## Crystals that contain copper compared by density of states near the Fermi level, Fermi velocity and mean nearest-neighbour distance

Values for density of states near the Fermi level, Fermi velocity and mean nearest-neighbour distance of 9 crystals that contain copper come from r2SCAN+rVV10 calculations run in the unnamed plane-wave code. The mean atomic mass is not a computed result, it follows from the formula.

```
crystal            mean atomic mass (u)  DOS within 0.2 eV of the Fermi level (states/eV per atom)  mean Fermi velocity (×10⁵ m/s)  mean nearest-neighbour distance (Å)
HfCuN2 (P3m1)                     67.51                                                        0.9                            2.54                                2.005
Al2CoCu (P4/mmm)                  44.11                                                        0.4                            4.56                                2.473
Cu2SeS (P-6m2)                    59.53                                                        0.7                            4.39                                2.485
ZnNiCu2 (P4/mmm)                  62.79                                                        0.3                            6.98                                2.497
InNiCu2 (P4/mmm)                  75.15                                                        0.5                            6.31                                2.610
TiAlCuIr (F-43m)                  82.65                                                        0.8                            2.99                                2.618
CuMo (R-3m)                       79.75                                                        0.7                            6.10                                2.646
CuW (P4/mmm)                     123.69                                                        0.7                            5.21                                2.676
NiCu2Bi (Heusler)                 98.69                                                        0.4                            6.15                                2.683
```

Where the Fermi velocity is higher, the density of states near the Fermi level is mostly lower. An exception: CuMo has a higher Fermi velocity than Al2CoCu (6.10 ×10⁵ m/s, 4.56 ×10⁵ m/s), and still its density of states near the Fermi level is higher (0.7 states/eV per atom, 0.4 states/eV per atom).